**Results for crystals of space group Immm that contain tellurium: lattice parameter c, mean nearest-neighbour distance and density**

For 12 crystals of space group Immm that contain tellurium, lattice parameter c, mean nearest-neighbour distance and density were calculated with PBEsol using GPAW 26.7.0. The results are given below.

```
crystal         c (Å)  mean nearest-neighbour distance (Å)  density (g/cm³)
GaIn3Te3Se    11.8827                                 2.91              6.8
AlGaIn2Te3Se  11.7115                                 2.86              6.3
SnPb2TeSe2    13.0496                                 3.03              7.8
Cd2SnTeSe2    12.2230                                 2.84              7.0
Al2GaInTe3Se  11.5829                                 2.82              5.9
Ge2SnTeSe2    12.3082                                 2.82              6.2
SnPb2TeS2     12.7402                                 2.94              7.4
Al3GaTe3Se    11.3576                                 2.77              5.5
Hf2TeN2       12.4547                                 2.29              9.0
Hg2SnTeSe2    12.2576                                 2.88              8.8
Ge2SnTe3      12.7892                                 2.96              6.5
Rb2PtTe2      10.6782                                 3.02              6.1
```

The largest value of lattice parameter c is found for SnPb2TeSe2, the smallest for Rb2PtTe2. The two values are 13.0496 Å and 10.6782 Å. The data show a tendency for a higher density to go with a larger lattice parameter c. Hg2SnTeSe2 and Ge2SnTe3 deviate from this tendency. Hg2SnTeSe2 has the higher density of the two (8.8 g/cm³ against 6.5 g/cm³), yet its lattice parameter c is smaller than that of Ge2SnTe3 (12.2576 Å against 12.7892 Å). Averaged over the 6 crystals that contain tin, the lattice parameter c is 12.5613 Å. Averaged over the rest, it is 11.6113 Å.